**Maximum gap near the Fermi level and maximum atomic spin moment of point defects in crystals that contain sulfur**

Using SIESTA and vdW-DF-cx, we calculated the maximum gap near the Fermi level and maximum atomic spin moment of 7 point defects in crystals that contain sulfur, and the table that follows lists them for each crystal. Before these calculations, all structures were relaxed with a different method, PBE+D3(BJ).

```
crystal   crystal structure                                      defect  max. gap near the Fermi level (eV)  max. spin moment of an atom (μB)
SnS2              CdI2 type                Sn vacancy, cell of 26 atoms                                0.25                              0.44
SiS2                 P2_1/c                   B-doped, cell of 36 atoms                                2.57                              0.27
NbS2Cl2                C2/m          S-on-Cl antisite, cell of 30 atoms                                0.83                              0.34
WMo2S6                   Cm  Mo vacancy (site 1 of 2), cell of 26 atoms                                0.63                              0.00
La4Te3S3                R3m                  Sb-doped, cell of 30 atoms                                0.30                              0.58
MoS2               P6_3/mmc           Mo interstitial, cell of 25 atoms                                0.21                              0.03
Al4Se3S                P3m1                  Fe-doped, cell of 32 atoms                                0.29                              2.91
```

The maximum atomic spin moment and the maximum gap near the Fermi level do not appear to be related in any clear way for these crystals. As for the maximum gap near the Fermi level, the two ends of the range are marked by B-doped SiS2 with 2.57 eV and by the Mo interstitial in MoS2 with 0.21 eV.